### Calculated density and effective electron mass for crystals of space group Cm

These 18 crystals of space group Cm are listed with their density and effective electron mass, which we calculated with r2SCAN in VASP.

\begin{tabular}{lrr}
\hline
crystal & density (g/cm³) & electron mass (mₑ) \\
\hline
Cs2Y2Hg2Se3S3 & 5.3 & 0.302 \\
Cd6SeS5 & 4.9 & 0.145 \\
Al2In4SbAs5 & 5.1 & 0.051 \\
Ta3VN4O4 & 7.6 & 1.175 \\
Al3Ga3Sb4As2 & 4.8 & 0.149 \\
Al4In2As3P3 & 3.9 & 0.341 \\
Al3InBP5 & 3.1 & 0.427 \\
Y2AlBN4 & 4.3 & 0.376 \\
HfGeSn2P4 & 4.8 & 0.530 \\
Al2GaInO6 & 5.2 & 0.324 \\
Ba4Y2ScSbSe10 & 5.1 & 0.504 \\
ScIn3N4 & 6.0 & 0.152 \\
Ta3BiN4O4 & 8.5 & 1.755 \\
Ge2Bi2Se5 & 6.3 & 0.167 \\
AlGaIn2S5O & 4.3 & 0.191 \\
AlB3As2N2 & 4.5 & 0.517 \\
Zn4SeS3 & 4.5 & 0.178 \\
Mg4ZnCdO6 & 4.1 & 0.329 \\
\hline
\end{tabular}

Ta3BiN4O4 has the largest effective electron mass in the table, 1.755 mₑ, while Al2In4SbAs5 has the smallest, 0.051 mₑ. Sorting by density does not put the effective electron mass in any recognisable order. For the 5 crystals that contain nitrogen, the mean effective electron mass comes to 0.795 mₑ. The others average 0.280 mₑ.